## Calculated change in volume per atom and distance to the site's neighbours of point defects in crystals that contain oxygen

Below are the change in volume per atom and distance to the site's neighbours of 15 point defects in crystals that contain oxygen. They come from PET-OMat-S calculations in UPET.

<table>
<tr><th>crystal</th><th>crystal structure</th><th>defect</th><th>change in volume (%)</th><th>mean distance to neighbours (Å)</th></tr>
<tr><td>ZrHf3O8</td><td>P-4m2</td><td>8.33% Ta</td><td>-0.696</td><td>1.9341</td></tr>
<tr><td>Cu2O</td><td>Pn-3m</td><td>25% Mg</td><td>7.476</td><td>1.9612</td></tr>
<tr><td>NaHO</td><td>P2_1/m</td><td>25% F, +0.75% biaxial strain in the (010) plane</td><td>-0.001</td><td>1.5515</td></tr>
<tr><td>YTaO4</td><td>C2/c</td><td>25% Mo</td><td>-0.194</td><td>1.9056</td></tr>
<tr><td>AlInO3</td><td>R32</td><td>12.5% Sn</td><td>-0.091</td><td>2.1277</td></tr>
<tr><td>Zn5CdO6</td><td>P3m1</td><td>Ag-doped, cell of 48 atoms</td><td>1.206</td><td>2.2647</td></tr>
<tr><td>KSrCO3F</td><td>P-6m2</td><td>N-doped, cell of 42 atoms</td><td>0.653</td><td>1.3066</td></tr>
<tr><td>Bi2TeO2</td><td>I4/mmm</td><td>10% P</td><td>5.682</td><td>2.6543</td></tr>
<tr><td>ZnO</td><td>wurtzite</td><td>5.56% Al</td><td>-0.289</td><td>1.8143</td></tr>
<tr><td>Li2TaNbO6</td><td>R3</td><td>Mg-doped, cell of 40 atoms</td><td>-0.207</td><td>2.1100</td></tr>
<tr><td>Ba2ZrTiO6</td><td>Fm-3m</td><td>Pb-doped, cell of 40 atoms</td><td>-0.489</td><td>2.9062</td></tr>
<tr><td>SrTiO3</td><td>cubic perovskite</td><td>25% Gd</td><td>9.899</td><td>2.1801</td></tr>
<tr><td>NaLiTa2O6</td><td>R3</td><td>Zr-doped, cell of 40 atoms</td><td>1.370</td><td>2.0917</td></tr>
<tr><td>HfO2</td><td>P4_2/nmc</td><td>W-doped, cell of 48 atoms</td><td>-0.461</td><td>2.1033</td></tr>
<tr><td>MgPbO3</td><td>R3c</td><td>12.5% Ag</td><td>1.842</td><td>2.2590</td></tr>
</table>

Here, knowing the change in volume per atom says little about the distance to the site's neighbours.